### Calculated net spin moments per atom in crystals that contain chromium

Calculations with PBEsol in VASP 6.6.1 gave net spin moments per atom for 9 crystals that contain chromium. The table collects the results. Mean atomic masses come from the chemical formula alone.

| crystal | structure | mean atomic mass (u) | net moment per atom (μB) |
|---|---|---|---|
| MnCrCoRh | P4/mmm | 67.19 | 1.73 |
| ZrCr2N3 | P-3m1 | 39.54 | 0.81 |
| LuCrGe2 | Cmcm | 93.06 | 0.43 |
| Ta2CrC3 | Immm | 74.99 | 0.34 |
| Ti4Ta2CrAlC4 | P-6m2 | 56.70 | 0.21 |
| Sr2HfCrO6 | Fm-3m | 50.17 | 0.20 |
| CrW2MoN4 | Cm | 71.46 | 0.16 |
| Cr3Ag2TeS6 | P-62m | 57.64 | 0.16 |
| CrIr3Si4 | R3 | 92.62 | 0.09 |

Of the crystals in the table, MnCrCoRh has the largest net spin moment per atom, at 1.73 μB. The smallest net spin moment per atom belongs to CrIr3Si4, at 0.09 μB. The net spin moment per atom does not follow the mean atomic mass in any clear way here.